# Calculated bulk modulus and shear modulus of crystals of space group Imm2

We calculated the bulk modulus and shear modulus of 10 crystals of space group Imm2. The method was PET-OMat-S, and the program was UPET. The results are in the table. Unlike the other columns, the mean atomic mass was not computed. It was derived from the formula.

| crystal | bulk modulus (GPa) | shear modulus (GPa) | mean atomic mass (u) |
|---|---|---|---|
| TiTaAl8Co2 | 123.63 | 54 | 46.9 |
| Mn2HgS3 | 54.73 | 16 | 67.8 |
| ZrHfTiN3 | 248.20 | 134 | 59.9 |
| Al2NiCu | 119.15 | 74 | 44.1 |
| Cd5TeSe3S | 43.82 | 15 | 95.9 |
| YZr2Al3Ni3 | 115.76 | 48 | 58.7 |
| VZnNi | 161.16 | 51 | 58.3 |
| TaNbBi2 | 110.32 | 37 | 173.0 |
| SiC | 189.66 | 133 | 20.0 |
| CoNiRuGe6 | 116.60 | 31 | 72.7 |

The shear modulus ranged from 15 GPa for Cd5TeSe3S to 134 GPa for ZrHfTiN3. A higher bulk modulus generally went with a higher shear modulus. This was a tendency, not a strict rule. The tendency failed for VZnNi and Al2NiCu. VZnNi had a higher bulk modulus (161.16 GPa against 119.15 GPa). But its shear modulus of 51 GPa was lower than the 74 GPa of Al2NiCu.